Computed values of maximum gap near the Fermi level and change in volume per atom for point defects in crystals that contain tellurium

For this report I calculated the maximum gap near the Fermi level and change in volume per atom of 8 point defects in crystals that contain tellurium with rev-vdW-DF2, using VASP 6.6.1, and the results are collected in the table.

| crystal | crystal structure | defect | max. gap near the Fermi level (eV) | change in volume (%) |
|---|---|---|---|---|
| Mo4Te3Se3S2 | P3m1 | Sb-doped, cell of 36 atoms | 0.22 | -0.53 |
| W4Te2Se3S3 | P3m1 | Sb-doped, cell of 36 atoms | 0.29 | -0.56 |
| Ga2TeSe | R3m | 14.3% Bi, −1.2% biaxial strain in the (0001) plane | 0.33 | -0.53 |
| Ge2BiAsTe5 | P3m1 | 5% Br | 0.34 | -0.28 |
| GeSb4Te7 | P-3m1 | Zn-doped, cell of 36 atoms | 0.34 | -0.97 |
| Mo2Te3Se | P3m1 | 8.33% As | 0.40 | -2.57 |
| ScGeBiTe4 | R3m | Sb-doped, cell of 28 atoms | 0.63 | 1.61 |
| WMoTe4 | P-6m2 | Se-doped, cell of 24 atoms | 0.74 | -1.15 |

The change in volume per atom and the maximum gap near the Fermi level do not seem to be related in any clear way here. The 3 crystals that contain molybdenum have a mean change in volume per atom of -1.42 %, while the others have a mean of -0.15 %. The change in volume per atom ranges from -2.57 % for Mo2Te3Se with 8.33% As to 1.61 % for Sb-doped ScGeBiTe4.